**Maximum zone-centre phonon frequency without LO shift, formation energy, elastic constant C13 and volume per atom across crystals of three elements**

What follows is a table of 15 crystals of three elements, each given with its maximum zone-centre phonon frequency without LO shift, formation energy, elastic constant C13 and volume per atom. None of these figures was measured: they come from calculations with PBE+D3(BJ), carried out in the unnamed plane-wave code.

| crystal | max. phonon at Γ, no LO shift (cm⁻¹) | formation energy (eV/atom) | C13 (GPa) | volume per atom (Å³) |
|---|---|---|---|---|
| PtSnTe4 (P3m1) | 174.45 | −0.250 | 29 | 27.645 |
| GaInSe2 (R3m) | 262.90 | −0.496 | 12 | 26.709 |
| TaSnSe4 (P-3m1) | 269.45 | −0.528 | 14 | 23.307 |
| Al3Ga5Se8 (P3m1) | 413.32 | −0.602 | 10 | 24.474 |
| NbTeSe (P-6m2) | 289.29 | −0.625 | 16 | 23.221 |
| GaInS2 (R3m) | 321.91 | −0.636 | 12 | 23.689 |
| HfTiTe4 (P-3m1) | 271.03 | −0.749 | 18 | 26.837 |
| Zr2Te3Se (P3m1) | 232.81 | −0.875 | 17 | 28.119 |
| Hf2CS2 (I4/mmm) | 586.74 | −0.899 | 8 | 19.782 |
| Nb2SnS6 (P-3m1) | 385.52 | −0.901 | 13 | 19.732 |
| TaWS4 (P-3m1) | 419.78 | −1.056 | 8 | 18.115 |
| ZrSnS4 (P-3m1) | 352.05 | −1.111 | 11 | 22.160 |
| Hf2TiSe6 (P-3m1) | 278.68 | −1.241 | 11 | 23.018 |
| SnSb2O6 (R3) | 682.38 | −1.242 | 7 | 15.008 |
| La4Te3S3 (R3m) | 242.48 | −1.754 | 20 | 32.373 |

The spread in elastic constant C13 is bounded by SnSb2O6, at 7 GPa, and PtSnTe4, at 29 GPa. As a rule, though not without exceptions, the elastic constant C13 falls as the maximum zone-centre phonon frequency without LO shift rises. The tendency does not hold everywhere. For NbTeSe, the maximum zone-centre phonon frequency without LO shift is 289.29 cm⁻¹, above the 262.90 cm⁻¹ of GaInSe2, but the elastic constant C13 of NbTeSe, 16 GPa, is higher than that of GaInSe2, 12 GPa. Also at odds with the trend are Nb2SnS6 and Hf2TiSe6. The maximum zone-centre phonon frequency without LO shift of Nb2SnS6, 385.52 cm⁻¹, is higher than that of Hf2TiSe6, 278.68 cm⁻¹, whereas the elastic constant C13 of Nb2SnS6, 13 GPa, is higher than the 11 GPa found for Hf2TiSe6.